The following table holds calculated ionisation energy, electron affinity and minimum direct gap for 12 films that contain mercury. The calculations used HSEsol and were run in VASP. Before these calculations, the structures were relaxed with PBEsol.

```json
[
  {"crystal": "MgHgTeSe(11-20)", "crystal structure": "P3m1", "film": "4.4 Å", "ionisation energy (eV)": 6.4, "electron affinity (eV)": 3.538, "minimum direct gap (eV)": 2.87},
  {"crystal": "CdHgSeS(11-20)", "crystal structure": "R3m", "film": "4.2 Å", "ionisation energy (eV)": 6.2, "electron affinity (eV)": 3.817, "minimum direct gap (eV)": 2.39},
  {"crystal": "ZnHg2Te2Se(100)", "crystal structure": "Imm2", "film": "6.6 Å", "ionisation energy (eV)": 5.5, "electron affinity (eV)": 4.075, "minimum direct gap (eV)": 1.47},
  {"crystal": "Hg2SeS(11-20)", "crystal structure": "P3m1", "film": "8.5 Å", "ionisation energy (eV)": 6.2, "electron affinity (eV)": 4.566, "minimum direct gap (eV)": 1.60},
  {"crystal": "HgCdTe2(100)", "crystal structure": "Pmn2_1", "film": "9.2 Å", "ionisation energy (eV)": 5.8, "electron affinity (eV)": 3.898, "minimum direct gap (eV)": 1.86},
  {"crystal": "Zn3Hg3Se4S2(100)", "crystal structure": "–", "film": "11 Å, S at the surface", "ionisation energy (eV)": 6.3, "electron affinity (eV)": 4.487, "minimum direct gap (eV)": 1.77},
  {"crystal": "Cd2HgTe2Se(11-20)", "crystal structure": "P3m1", "film": "6.7 Å", "ionisation energy (eV)": 5.8, "electron affinity (eV)": 3.829, "minimum direct gap (eV)": 1.94},
  {"crystal": "CdHg2Te3(11-20)", "crystal structure": "P3m1", "film": "9.2 Å", "ionisation energy (eV)": 5.5, "electron affinity (eV)": 4.071, "minimum direct gap (eV)": 1.45},
  {"crystal": "Hg5Te4Se(010)", "crystal structure": "Cm", "film": "9.1 Å", "ionisation energy (eV)": 5.5, "electron affinity (eV)": 4.266, "minimum direct gap (eV)": 1.22},
  {"crystal": "Zn2Hg2SeS3(11-20)", "crystal structure": "–", "film": "8 Å, Se at the surface", "ionisation energy (eV)": 6.4, "electron affinity (eV)": 4.061, "minimum direct gap (eV)": 2.29},
  {"crystal": "Zn3Hg3Te2Se4(100)", "crystal structure": "–", "film": "11 Å, Te at the surface", "ionisation energy (eV)": 5.3, "electron affinity (eV)": 4.168, "minimum direct gap (eV)": 1.17},
  {"crystal": "HgTe(110)", "crystal structure": "zinc blende", "film": "14.0 Å", "ionisation energy (eV)": 5.3, "electron affinity (eV)": 4.478, "minimum direct gap (eV)": 0.82}
]
```

On the whole, a larger minimum direct gap goes with a higher ionisation energy. HgCdTe2(100) and Hg2SeS(11-20) depart from this pattern. The minimum direct gap is larger for HgCdTe2(100) (1.86 eV) than for Hg2SeS(11-20) (1.60 eV), yet the ionisation energy of HgCdTe2(100), at 5.8 eV, is lower than the 6.2 eV found for Hg2SeS(11-20). The tendency also fails for Cd2HgTe2Se(11-20) and Zn3Hg3Se4S2(100). Of the two, Cd2HgTe2Se(11-20) has the larger minimum direct gap, at 1.94 eV against 1.77 eV, while its ionisation energy (5.8 eV) is lower than that of Zn3Hg3Se4S2(100) (6.3 eV). No crystal here exceeds MgHgTeSe(11-20) in minimum direct gap, and none falls below HgTe(110).